## Calculated electron affinity, minimum direct gap and surface energy of films with (110) faces that contain tellurium

We have now completed PBEsol calculations in VASP 6.6.1 for 11 films with (110) faces that contain tellurium, and the table below gives the resulting electron affinity, minimum direct gap and surface energy for each of them.

| crystal | crystal structure | film | electron affinity (eV) | minimum direct gap (eV) | surface energy (J/m²) |
|---|---|---|---|---|---|
| Cs2Te(110) | Pnma | 9.7 Å | 1.450 | 1.640 | 0.17 |
| Cd3TeSe2(110) | Cmc2_1 | 8.7 Å | 4.140 | 1.524 | 0.26 |
| CdTe(110) | zinc blende | 11.5 Å | 3.947 | 1.298 | 0.28 |
| GaAgTe2(110) | I-42d | 6.7 Å | 4.471 | 0.968 | 0.30 |
| Pb5TeS4(110) | I4/m | 20.1 Å | 3.718 | 0.563 | 0.35 |
| GaCuTe2(110) | I-42d | 6.4 Å | 4.720 | 0.537 | 0.38 |
| Sn4Pb2Te3Se3(110) | P2/m | 11.3 Å | 4.341 | 0.216 | 0.41 |
| PbTe(110) | rock salt | 11.4 Å | 4.307 | 0.407 | 0.43 |
| BeTe(110) | zinc blende | 11.9 Å | 3.683 | 2.097 | 0.53 |
| SrTe(110) | rock salt | 4.7 Å | 2.334 | 2.303 | 0.54 |
| ReMoTe2S2(110) | Imm2 | 10.1 Å | 4.564 | 0.309 | 0.59 |

The surface energy ranges from 0.17 J/m² for Cs2Te(110) up to 0.59 J/m² for ReMoTe2S2(110). Within this set, the surface energy does not follow the minimum direct gap in any recognisable way.